Mean nearest-neighbour distance, layer spacing, electron affinity and energy above the bulk in sheets that contain selenium, computed values

Below are 7 sheets that contain selenium. We calculated their mean nearest-neighbour distance, layer spacing, electron affinity and energy above the bulk with rVV10, using VASP 6.6.1.

| crystal | form | mean nearest-neighbour distance (Å) | layer spacing (Å) | electron affinity (eV) | energy above the bulk (J/m²) |
|---|---|---|---|---|---|
| WMoSe4 | 2 layers | 2.574 | 6.61 | 4.07 | 0.5 |
| MoSeS | 2 layers | 2.485 | 6.58 | 4.76 | 0.5 |
| HfSe2 | 4 layers | 2.708 | 6.36 | 5.22 | 0.4 |
| Hf2SeS3 | 2 layers | 2.586 | 5.99 | 5.23 | 0.4 |
| PtSe2 | 3 layers | 2.570 | 5.28 | 4.97 | 0.6 |
| SbSe2 | 2 layers | 2.572 | 5.08 | 4.27 | 0.5 |
| MoSe2 | 2 layers | 2.573 | 6.57 | 4.13 | 0.5 |

MoSeS has the smallest mean nearest-neighbour distance of all entries. HfSe2 has the largest mean nearest-neighbour distance. As a rule, a higher energy above the bulk comes with a smaller mean nearest-neighbour distance. There may be exceptions. Take PtSe2 and MoSeS. The energy above the bulk of PtSe2 is higher (0.6 J/m² vs. 0.5 J/m²), but its mean nearest-neighbour distance is larger (2.570 Å vs. 2.485 Å). This goes against the trend.